# Results: maximum lasting d-shell moment, band gap and maximum instantaneous d-shell moment of crystals that contain fluorine

The values of maximum lasting d-shell moment, band gap and maximum instantaneous d-shell moment shown here for 7 crystals that contain fluorine come from PBEsol+DMFT calculations carried out in w2dynamics. Before these calculations, all structures had been relaxed using r2SCAN. The calculations assume a paramagnet at 600 K.

| crystal | max. lasting moment of a d shell (μB) | band gap (eV) | max. instantaneous moment of a d shell (μB) |
|---|---|---|---|
| Ba2NiF6 (I4/mmm) | 1.93 | 6.83 | 1.9 |
| Ba2FeF6 (I4/mmm) | 3.90 | 5.50 | 3.9 |
| HfVF6 (Fm-3m) | 2.96 | 4.13 | 3.0 |
| Ba2PdF6 (I4/mmm) | 1.82 | 3.38 | 1.9 |
| HfTiF6 (Fm-3m) | 1.97 | 2.55 | 2.0 |
| CoPtF6 (R-3) | 2.90 | 2.47 | 2.9 |
| MnPbPF (P4/nmm) | 3.95 | 0.00 | 4.1 |

The maximum lasting d-shell moment and the maximum instantaneous d-shell moment go roughly together in this table, in that a larger maximum lasting d-shell moment usually comes with a larger maximum instantaneous d-shell moment.